Data set on gallium-doped crystals: distance to the site's neighbours and substitution energy

Calculated values of distance to the site's neighbours and substitution energy are given for 9 gallium-doped crystals. All calculations were carried out in SevenNet at the SevenNet-l3i5 level.

```json
[
  {"crystal": "Si3N4", "crystal structure": "P6_3/m", "defect": "Ga-doped, cell of 28 atoms", "mean distance to neighbours (Å)": 1.896, "substitution energy (eV)": 3.4},
  {"crystal": "Al4AsP3", "crystal structure": "R3m", "defect": "Ga-doped, cell of 32 atoms", "mean distance to neighbours (Å)": 2.409, "substitution energy (eV)": 0.4},
  {"crystal": "CePd2Si2", "crystal structure": "I4/mmm", "defect": "Ga-doped, −1.6% biaxial strain in the (001) plane, cell of 25 atoms", "mean distance to neighbours (Å)": 2.539, "substitution energy (eV)": 0.5},
  {"crystal": "Al2Pt", "crystal structure": "antifluorite", "defect": "Ga-doped, cell of 24 atoms", "mean distance to neighbours (Å)": 2.600, "substitution energy (eV)": 0.4},
  {"crystal": "FeCoPt2", "crystal structure": "P4/mmm", "defect": "Ga-doped, cell of 32 atoms", "mean distance to neighbours (Å)": 2.715, "substitution energy (eV)": -1.2},
  {"crystal": "ScAgGe", "crystal structure": "P-62m", "defect": "Ga-doped, cell of 54 atoms", "mean distance to neighbours (Å)": 2.755, "substitution energy (eV)": 0.1},
  {"crystal": "PtIr7", "crystal structure": "C2/m", "defect": "Ga-doped, cell of 32 atoms", "mean distance to neighbours (Å)": 2.755, "substitution energy (eV)": -0.9},
  {"crystal": "Li", "crystal structure": "hcp", "defect": "Ga-doped, cell of 36 atoms", "mean distance to neighbours (Å)": 2.921, "substitution energy (eV)": -0.8},
  {"crystal": "Zr2Au", "crystal structure": "I4/mmm", "defect": "Ga-doped, cell of 27 atoms", "mean distance to neighbours (Å)": 3.105, "substitution energy (eV)": 0.1}
]
```

The substitution energies roughly run against the distances to the site's neighbours, with the lower substitution energies found mostly among the crystals of larger distance to the site's neighbours. This does not hold for Ga-doped Zr2Au compared with Ga-doped FeCoPt2. With a larger distance to the site's neighbours, 3.105 Å versus 2.715 Å, Ga-doped Zr2Au nonetheless has a higher substitution energy, 0.1 eV versus -1.2 eV. The lowest substitution energy was calculated for Ga-doped FeCoPt2, -1.2 eV, whereas Ga-doped Si3N4 reaches the highest substitution energy in the set, 3.4 eV. For the subset of 3 crystals that contain platinum, the average substitution energy amounts to -0.6 eV, whereas the other crystals average 0.6 eV.

Energies are given for neutral defects, with the pure elements as reference for the exchanged atoms.